# Crystals of three elements: computed maximum atomic spin moment and volume per atom

The calculations covered 12 crystals of three elements. They were done in SIESTA with optB88-vdW. The table records the maximum atomic spin moment and volume per atom for each.

| crystal | structure | max. spin moment of an atom (μB) | volume per atom (Å³) |
|---|---|---|---|
| MnBi2Se4 | R-3m | 4.4 | 27.3 |
| RbNiCl3 | P6_3/mmc | 1.4 | 24.2 |
| BaFe2As2 | I4/mmm | 1.9 | 20.4 |
| Mn2TeS | P-6m2 | 4.1 | 19.8 |
| Zr2FePd3 | R-3m | 2.5 | 16.9 |
| InCoCu | P3m1 | 1.4 | 15.5 |
| Fe3Co3Pt2 | Pmmm | 2.8 | 12.7 |
| Mn3SnN | P-4m2 | 2.4 | 12.4 |
| TiMnCo2 | Heusler | 3.2 | 12.4 |
| CaIrO3 | Cmcm | 0.2 | 11.5 |
| FeCoO4 | P2/m | 2.0 | 9.9 |
| CoH2O2 | P-3m1 | 2.6 | 7.7 |

No clear pattern connected volume per atom with maximum atomic spin moment among these crystals.